### Effective electron mass, effective hole mass and minimum direct gap for a set of crystals of three elements

Calculations with LDA in Quantum ESPRESSO provide the effective electron mass, effective hole mass and minimum direct gap of the 12 crystals of three elements shown in the table below. These calculations start from structures that had already been relaxed with PBE+D3(BJ). It should be kept in mind that the mean atomic mass is determined by the formula, not by the calculations.

| crystal | electron mass (mₑ) | hole mass (mₑ) | mean atomic mass (u) | minimum direct gap (eV) |
|---|---|---|---|---|
| B4PN3 (P-6m2) | 0.071 | 0.1 | 14.53 | 0.314 |
| LiAuI4 (P2_1/c) | 0.615 | 1.0 | 118.58 | 0.545 |
| Sn3Se5S (P3m1) | 0.261 | 0.5 | 87.01 | 0.649 |
| HfPtS4 (P2/m) | 0.425 | 0.6 | 83.64 | 0.801 |
| W4Te3Se5 (P3m1) | 0.548 | 1.1 | 126.08 | 0.982 |
| Mo2TeSe3 (P3m1) | 0.511 | 1.1 | 92.74 | 1.108 |
| ZnHgI4 (P-4m2) | 0.198 | 0.5 | 128.93 | 1.302 |
| Ga3P3H2 (R3m) | 0.196 | 0.3 | 38.01 | 1.321 |
| HfSnS4 (P-3m1) | 0.424 | 0.7 | 70.91 | 1.462 |
| MgSnO2 (P4mm) | 0.510 | 1.6 | 43.75 | 1.877 |
| MgB2Br8 (P-3m1) | 0.587 | 2.9 | 62.29 | 2.054 |
| HfBrN (R-3m) | 0.973 | 1.0 | 90.80 | 2.345 |

The effective electron mass is largest for HfBrN, at 0.973 mₑ, and smallest for B4PN3, at 0.071 mₑ. The effective hole mass and the effective electron mass rise together in most cases, though not in every pair of crystals. MgSnO2 departs from this trend. Its effective hole mass is larger than that of LiAuI4 (1.6 mₑ against 1.0 mₑ), yet its effective electron mass is smaller (0.510 mₑ against 0.615 mₑ). The comparison of W4Te3Se5 with HfBrN likewise departs from the trend. Here W4Te3Se5 exhibits the larger effective hole mass (1.1 mₑ versus 1.0 mₑ), yet its effective electron mass of 0.548 mₑ is smaller than the 0.973 mₑ found for HfBrN. The 3 crystals that contain hafnium have a mean effective electron mass of 0.607 mₑ, compared with 0.389 mₑ for the remainder.